The following table presents the volume per atom and density of 17 crystals that contain oxygen, as calculated with CHGNet 0.3.0 using the chgnet package. Of the quantities listed, the mean atomic mass alone is taken from the formula and not from the calculations.

| crystal | structure | mean atomic mass (u) | volume per atom (Å³) | density (g/cm³) |
|---|---|---|---|---|
| CaGeH2O4 | I-42d | 22.3 | 10.5 | 3.521 |
| TiBO3 | R-3c | 21.3 | 9.6 | 3.693 |
| Ca4Sb2O | I4/mmm | 60.0 | 25.6 | 3.884 |
| MgZnO2 | P-4m2 | 30.4 | 12.4 | 4.085 |
| LiNbO3 | R3c | 29.6 | 11.2 | 4.398 |
| NbMoO5 | Amm2 | 38.4 | 14.2 | 4.501 |
| Sr4MgTi3O10 | I-4m2 | 37.7 | 13.6 | 4.596 |
| ScGaO3 | Cm | 32.5 | 11.6 | 4.639 |
| BaTiSO2 | P4/mmm | 49.9 | 16.4 | 5.048 |
| Sr2CuO3 | Immm | 47.8 | 14.9 | 5.333 |
| LaSc2SbO6 | R32 | 44.7 | 13.2 | 5.601 |
| W3MoO12 | Pmm2 | 52.5 | 14.5 | 6.015 |
| LaMnO3 | cubic perovskite | 48.4 | 12.3 | 6.547 |
| CuRh2O4 | spinel | 47.6 | 11.4 | 6.911 |
| Nd2FeO4 | I4/mmm | 58.3 | 13.7 | 7.052 |
| Hf2FeNiO6 | R3 | 56.8 | 11.8 | 7.996 |
| DyTaO4 | P2/c | 67.9 | 12.6 | 8.949 |

Crystals with a higher density generally have a higher mean atomic mass as well, although the relation is not strict. One deviation concerns LaSc2SbO6 and Ca4Sb2O. The density is higher for LaSc2SbO6, at 5.601 g/cm³ against 3.884 g/cm³, but the mean atomic mass of LaSc2SbO6, 44.7 u, is lower than that of Ca4Sb2O, 60.0 u. The volume per atom of Ca4Sb2O is 25.6 Å³, whereas that of LaSc2SbO6 is 13.2 Å³. Because density is the mean atomic mass divided by this volume, the more spacious arrangement of Ca4Sb2O makes it the less dense crystal even though its atoms are heavier.